The table lists the calculated maximum atomic spin moment and lattice parameter c of 6 crystals of space group P-62m that contain palladium. All values were obtained with PBEsol in the unnamed code.

```json
[
  {"crystal": "CeMgPd", "max. spin moment of an atom (μB)": 0.621, "c (Å)": 4.037},
  {"crystal": "NdCdPd", "max. spin moment of an atom (μB)": 3.365, "c (Å)": 4.067},
  {"crystal": "SmCdPd", "max. spin moment of an atom (μB)": 5.614, "c (Å)": 4.123},
  {"crystal": "CeCdPd", "max. spin moment of an atom (μB)": 0.510, "c (Å)": 3.977},
  {"crystal": "CeHgPd", "max. spin moment of an atom (μB)": 0.390, "c (Å)": 3.840},
  {"crystal": "MnPdGe", "max. spin moment of an atom (μB)": 3.325, "c (Å)": 2.999}
]
```

In the table, the lattice parameter c of SmCdPd (4.123 Å) is the largest, and that of MnPdGe (2.999 Å) the smallest. In most cases, a larger lattice parameter c goes with a larger maximum atomic spin moment.

The tendency does not hold for CeCdPd compared with MnPdGe. Although the lattice parameter c of CeCdPd is larger, at 3.977 Å against 2.999 Å, its maximum atomic spin moment of 0.510 μB is smaller than the 3.325 μB of MnPdGe. CeMgPd and NdCdPd have nearly the same lattice parameter c (4.037 Å and 4.067 Å) but clearly different maximum atomic spin moments (0.621 μB and 3.365 μB).